# The calculated ionisation energy, electron affinity and minimum direct gap of a set of films that contain phosphorus

The table brings together 12 films that contain phosphorus and their ionisation energy, electron affinity and minimum direct gap, every figure the result of a calculation with LAK, run in VASP 6.6.1. The structures used here come from an earlier relaxation with r2SCAN, a different method from the one used for the values.

```
crystal	crystal structure	film	ionisation energy (eV)	electron affinity (eV)	minimum direct gap (eV)
AlPO4(110)	C222_1	10.2 Å	8.5	2.6	5.970
B3P2N(100)	Imm2	9.0 Å	6.0	4.4	1.923
Al2AsP(11-20)	R3m	7.9 Å	5.9	4.0	2.130
Al2PN(11-20)	P3m1	5.2 Å	5.7	3.6	2.208
AlGaIn3P5(11-20)	R3m	8.1 Å	5.8	3.8	2.186
BaCd2P2(10-11)	P-3m1	6.9 Å	3.8	2.1	1.668
HgP4(010)	P2_1/c	15.6 Å	5.2	4.3	0.924
In3SbAsP(100)	Imm2	10.9 Å	4.9	3.9	0.932
Sr3P4(010)	Fdd2	12.9 Å	3.4	2.2	1.278
Al5As3P2(11-20)	R3m	7.9 Å	5.9	4.0	2.008
AlInSbP(11-20)	P3m1	6.4 Å	5.4	4.2	1.450
OsP2(010)	Pnnm	11.8 Å	5.6	4.8	0.926
```

No crystal in the table has an ionisation energy above that of AlPO4(110), which comes to 8.5 eV, and none falls below that of Sr3P4(010), at 3.4 eV. A larger minimum direct gap tends to go with a higher ionisation energy in this table. The trend is not without exceptions. The minimum direct gap of Al2PN(11-20) is larger than that of B3P2N(100), 2.208 eV compared with 1.923 eV, but the ionisation energy of Al2PN(11-20) is lower: 5.7 eV against 6.0 eV. If the table is split in two, the 6 crystals that contain aluminium average 6.2 eV in ionisation energy, while the remaining ones average 4.8 eV.